# A look at work function and density of states near the Fermi level in films with (110) faces

Each of the 15 films with (110) faces in this table comes with its work function and density of states near the Fermi level, as calculated with LDA in SIESTA.

```
crystal,crystal structure,film,work function (eV),DOS within 0.2 eV of the Fermi level (states/eV per atom)
Ti2Ag(110),I4/mmm,4.0 Å,3.66,1.45
NbC(110),zinc blende,3.4 Å,4.38,1.02
FeSi2(110),–,"8 Å, Fe at the surface",4.85,0.72
TiRu(110),CsCl type,10.7 Å,4.40,0.67
Li2InPd(110),F-43m,8.9 Å,3.89,0.48
Mg2Al5Ni7(110),–,"14 Å, Mg at the surface",3.82,0.45
TaC(110),zinc blende,10.1 Å,4.03,0.42
NiSi(110),P2_13,9.5 Å,4.83,0.40
AlPt(110),CsCl type,13.0 Å,4.82,0.35
Cu(110),fcc,3.8 Å,4.72,0.34
MgAu(110),CsCl type,11.5 Å,4.12,0.34
Co2NiSi6(110),Immm,6.1 Å,5.14,0.33
Ga2Cu(110),–,"10 Å, Ga at the surface",4.63,0.32
LiAg2(110),–,"7 Å, Ag at the surface",4.22,0.28
HfTaC2(110),P4/mmm,9.0 Å,3.67,0.21
```

Of all the crystals here, Co2NiSi6(110) has the largest work function (5.14 eV) and Ti2Ag(110) the smallest (3.66 eV). Knowing the density of states near the Fermi level of a crystal here tells you little about its work function. Among the 3 crystals that contain silicon, the mean work function is 4.94 eV. The remaining crystals average 4.20 eV.